This table holds ionisation energy, band gap and electron affinity for 13 films that contain antimony, all calculated in VASP at the HSE06 level. Geometry came from a prior PBEsol relaxation.

| crystal | crystal structure | film | ionisation energy (eV) | band gap (eV) | electron affinity (eV) |
|---|---|---|---|---|---|
| Be5Sn5Sb6As4(110) | – | 11 Å, As at the surface | 5.006 | 0.47 | 4.53 |
| Sn2Sb2Te4Se(010) | Cm | 12.2 Å | 4.479 | 0.51 | 3.97 |
| InAlSb2(11-20) | R3m | 6.7 Å | 5.120 | 0.55 | 4.57 |
| Na3Sb(10-11) | P6_3/mmc | 8.3 Å | 3.093 | 0.82 | 2.27 |
| Al2SbP(11-20) | R3m | 10.3 Å | 5.359 | 0.95 | 4.41 |
| In5Sb2As3(110) | – | 11 Å, Sb at the surface | 4.844 | 1.03 | 3.82 |
| Al2SbAs(110) | – | 8 Å, Sb at the surface | 5.193 | 1.15 | 4.04 |
| Ga3SbAsP(010) | Imm2 | 8.1 Å | 5.043 | 1.30 | 3.75 |
| Ga3Sb2As(100) | I-4m2 | 4.2 Å | 5.208 | 1.46 | 3.75 |
| La2Zn2SbAsO2(100) | – | 8 Å, As at the surface | 3.209 | 1.46 | 1.75 |
| AlGa2Sb2As(010) | Imm2 | 4.2 Å | 5.345 | 1.77 | 3.57 |
| AlGaInSb3(11-20) | P3m1 | 4.4 Å | 5.336 | 1.79 | 3.55 |
| Al2GaSbAs2(11-20) | P3m1 | 4.1 Å | 5.763 | 2.32 | 3.44 |

In most pairs of crystals, the one with the larger band gap has the smaller electron affinity. Ga3Sb2As(100) and Na3Sb(10-11) break the pattern. Band gap: 1.46 eV for Ga3Sb2As(100), 0.82 eV for Na3Sb(10-11). Electron affinity: 3.75 eV for Ga3Sb2As(100), 2.27 eV for Na3Sb(10-11), so the electron affinity of Ga3Sb2As(100) is larger. Comparing AlGaInSb3(11-20) with La2Zn2SbAsO2(100) gives a further exception. With 1.79 eV, the band gap of AlGaInSb3(11-20) is larger than the 1.46 eV of La2Zn2SbAsO2(100), but the electron affinity of AlGaInSb3(11-20) is larger: 3.55 eV versus 1.75 eV. Band gap is largest for Al2GaSbAs2(11-20), at 2.32 eV, and smallest for Be5Sn5Sb6As4(110), at 0.47 eV. The 5 crystals that contain gallium have a mean band gap of 1.73 eV. The others average 0.87 eV.